We calculate the mean nearest-neighbour distance, formation energy and density of 20 crystals that contain aluminium with PBEsol, using CP2K 2026.2, and collect the values in the table below. Calculations of this kind do not show whether all of these crystals can be made, and some of them exist only on paper.

| crystal | structure | mean nearest-neighbour distance (Å) | formation energy (eV/atom) | density (g/cm³) |
|---|---|---|---|---|
| AlIn3Sb2N2 | Pmm2 | 2.28 | 0.05 | 5.95 |
| Al3Co | R-3m | 2.53 | -0.11 | 4.10 |
| TiAl4 | I4/mmm | 2.80 | -0.18 | 3.18 |
| Al3Ir | R-3m | 2.63 | -0.31 | 7.45 |
| AlGa4As5 | I-4 | 2.47 | -0.32 | 4.85 |
| HfTiAl4 | F-43m | 2.75 | -0.37 | 5.60 |
| TiAlPt4 | F-43m | 2.74 | -0.38 | 14.47 |
| Al2CuRu | P4/mmm | 2.57 | -0.49 | 6.86 |
| Al6Cu3PtRu2 | P4/mmm | 2.58 | -0.53 | 7.74 |
| Al3CuIr | P3m1 | 2.49 | -0.55 | 7.27 |
| Al3Ni4Pt | Im-3m | 2.51 | -0.56 | 8.74 |
| Al5Ni3CuRh | P4mm | 2.51 | -0.65 | 6.40 |
| TiAlRu2 | Heusler | 2.62 | -0.73 | 8.33 |
| Al2InN3 | Imm2 | 1.94 | -0.98 | 4.82 |
| Al2GaN3 | Cmc2_1 | 1.91 | -1.18 | 4.21 |
| Sc2AlGaN4 | P2/m | 2.13 | -1.43 | 4.99 |
| AlGaO3 | cubic perovskite | 1.97 | -1.59 | 4.96 |
| AlGa2InO6 | R3 | 1.94 | -2.07 | 6.12 |
| LiAlO2 | R-3m | 1.97 | -2.80 | 3.37 |
| LuYScAlO6 | R3 | 2.02 | -3.40 | 6.08 |

- Crystals with a larger mean nearest-neighbour distance mostly have a higher formation energy as well.
- The tendency does not hold between TiAlRu2 and AlIn3Sb2N2: the mean nearest-neighbour distance is 2.62 Å for TiAlRu2 and 2.28 Å for AlIn3Sb2N2, but the formation energy is -0.73 eV/atom for TiAlRu2 and 0.05 eV/atom for AlIn3Sb2N2, so TiAlRu2 has the lower formation energy.
- Another exception involves TiAlPt4 and Al3Co. The mean nearest-neighbour distance of TiAlPt4 is larger than that of Al3Co, at 2.74 Å versus 2.53 Å, but its formation energy of -0.38 eV/atom is lower than the -0.11 eV/atom of Al3Co.
- Al2InN3 and LiAlO2 have nearly the same mean nearest-neighbour distance (1.94 Å and 1.97 Å) but clearly different values of the formation energy (-0.98 eV/atom and -2.80 eV/atom).
- The mean nearest-neighbour distance ranges from 1.91 Å for Al2GaN3 to 2.80 Å for TiAl4.